# How films that contain selenium compare: electron affinity, mean nearest-neighbour distance, band gap and surface energy

Below are calculated electron affinity, mean nearest-neighbour distance, band gap and surface energy for 7 films that contain selenium. The calculations used PBE and ran in GPAW.

```
crystal         crystal structure    film  electron affinity (eV)  mean nearest-neighbour distance (Å)  band gap (eV)  surface energy (J/m²)
ScSnSe2I(100)               I-4m2   4.5 Å                     4.1                               2.6365           1.65                  0.173
Cd3Te2Se(010)                Imm2  13.8 Å                     4.3                               2.7217           1.06                  0.198
ZnCdSe2(11-20)               P3m1   8.4 Å                     4.1                               2.4862           1.72                  0.208
ZnHgSe2(10-10)             P6_3mc   7.3 Å                     4.7                               2.4837           0.74                  0.214
CdSe(110)             zinc blende  13.1 Å                     4.6                               2.6353           1.12                  0.270
Ge4Se5S3(100)                  C2  15.3 Å                     4.4                               2.3148           1.40                  0.282
Zn2SeS(11-20)                 R3m   5.9 Å                     3.7                               2.3346           2.14                  0.379
```

The band gap and the electron affinity tend to move in opposite directions. Where the band gap is larger, the electron affinity is usually smaller. The tendency does not hold for CdSe(110) and Cd3Te2Se(010). With 1.12 eV against 1.06 eV, CdSe(110) has the larger band gap, but with 4.6 eV against 4.3 eV, its electron affinity is larger. At the top for band gap stands Zn2SeS(11-20), with 2.14 eV. At the bottom stands ZnHgSe2(10-10), with 0.74 eV.